Table of band gap, energy above the bulk, layer spacing and mean nearest-neighbour distance for sheets that contain boron

The table below lists 7 sheets that contain boron with their band gap, energy above the bulk, layer spacing and mean nearest-neighbour distance, all calculated with rev-vdW-DF2 in VASP.

| crystal | form | band gap (eV) | energy above the bulk (J/m²) | layer spacing (Å) | mean nearest-neighbour distance (Å) |
|---|---|---|---|---|---|
| B2TeC | 4 layers | 0.000 | 0.6 | 6.1118 | 1.79 |
| AlB5N6 | 2 layers | 2.667 | 0.6 | 6.4381 | 1.49 |
| InB2N3 | 2 layers | 2.463 | 0.4 | 3.1619 | 1.57 |
| AlBCO | 5 layers | 0.000 | 0.5 | 5.6409 | 1.71 |
| BP | 4 layers | 0.694 | 0.4 | 3.5960 | 1.85 |
| B2O3 | 4 layers | 4.692 | 0.3 | 3.0378 | 1.37 |
| B3P2N | 2 layers | 0.357 | 0.4 | 3.4535 | 1.59 |

There is a tendency for the band gap to be smaller where the mean nearest-neighbour distance is larger. An exception to this is BP compared with AlBCO. Its mean nearest-neighbour distance is larger (1.85 Å against 1.71 Å), and still its band gap (0.694 eV) is larger than that of AlBCO (0.000 eV). The mean nearest-neighbour distance ranges from 1.37 Å for B2O3 up to 1.85 Å for BP.